**Computed density of states near the Fermi level and mean nearest-neighbour distance for crystals that contain rhodium**

The table lists 14 crystals that contain rhodium with their density of states near the Fermi level and mean nearest-neighbour distance. All values come from r2SCAN calculations run in the unnamed code.

| crystal | DOS within 0.2 eV of the Fermi level (states/eV per atom) | mean nearest-neighbour distance (Å) |
|---|---|---|
| AlRh (CsCl type) | 0.24 | 2.5787 |
| RhO2 (rutile) | 0.60 | 1.9459 |
| Al3Rh2 (P-3m1) | 0.55 | 2.4997 |
| Ti2PtRh (P4/mmm) | 1.12 | 2.7118 |
| Al5RhW2 (P4/mmm) | 0.59 | 2.6923 |
| NbPtRh2 (P4/mmm) | 0.65 | 2.7458 |
| Rh2Ru5 (C2/m) | 1.02 | 2.6522 |
| Al3CoRhRu (Amm2) | 0.23 | 2.5082 |
| VRh3 (P6_3/mmc) | 0.59 | 2.6402 |
| Pt5Rh (P4/mmm) | 1.71 | 2.7410 |
| SrRhAs (P6_3/mmc) | 0.91 | 2.7186 |
| LiRh2Si2 (P4/mbm) | 0.21 | 2.4931 |
| RhTe2 (CdI2 type) | 0.52 | 2.6541 |
| Rh2SiGe (Pmc2_1) | 0.35 | 2.4273 |

Now compare the density of states near the Fermi level with the mean nearest-neighbour distance. Crystals whose density of states near the Fermi level is higher mostly have a larger mean nearest-neighbour distance too. This is a tendency, not a strict rule. Not every pair follows this. For RhO2, the density of states near the Fermi level is 0.60 states/eV per atom, above the 0.24 states/eV per atom of AlRh. But the mean nearest-neighbour distance of RhO2 is 1.9459 Å, which is smaller than the 2.5787 Å of AlRh. Take RhO2 and Al5RhW2. The density of states near the Fermi level barely differs, 0.60 states/eV per atom versus 0.59 states/eV per atom. The mean nearest-neighbour distance does differ, 1.9459 Å versus 2.6923 Å. In the table, NbPtRh2 has the largest mean nearest-neighbour distance. That value is 2.7458 Å. At the other end sits RhO2, with 1.9459 Å.